Each of the 13 films that contain zinc in the table has its work function and mean nearest-neighbour distance listed, as calculated with r2SCAN in the unnamed plane-wave code.

```
crystal               crystal structure                     film  work function (eV)  mean nearest-neighbour distance (Å)
Mn2ZnO6(10-10)                    P-31m                   12.4 Å               7.461                               1.7704
CaZnNiP2(100)                     I-4m2                    3.9 Å               4.352                               2.3633
ZnCdO2(010)                      Pmn2_1                   12.2 Å               5.529                               1.9782
Th4ZnCu(101)                          –   9 Å, Zn at the surface               3.290                               2.9754
Zn2Al7(10-10)                     P-31m                    4.2 Å               4.373                               2.7794
ZnSnSbAs(11-20)                     R3m                    6.4 Å               5.043                               2.5570
Li2Zn5Ga5Cu3Ir5(100)                  –  10 Å, Li at the surface               4.182                               2.5736
Ca5Zn4Co6Si10(100)                    –  10 Å, Zn at the surface               4.161                               2.4312
ZnAuPd2(101)                          –   9 Å, Au at the surface               5.199                               2.5803
ScZnPd(100)                        Cmcm                    6.4 Å               3.922                               2.6526
SrZnAu5(100)                      I-4m2                   10.7 Å               4.505                               2.7913
Mg2ZnAg(110)                    Heusler                    7.0 Å               4.048                               2.8244
ZnNiSe2(11-20)                     R-3m                    3.6 Å               5.051                               2.3139
```

For the work function, the two ends of the table are Th4ZnCu(101) at 3.290 eV and Mn2ZnO6(10-10) at 7.461 eV. In most pairs, the crystal with the larger mean nearest-neighbour distance has the smaller work function. The tendency does not hold for ZnAuPd2(101) and CaZnNiP2(100). The mean nearest-neighbour distance of ZnAuPd2(101) is larger, at 2.5803 Å against 2.3633 Å, but its work function is larger: 5.199 eV against 4.352 eV.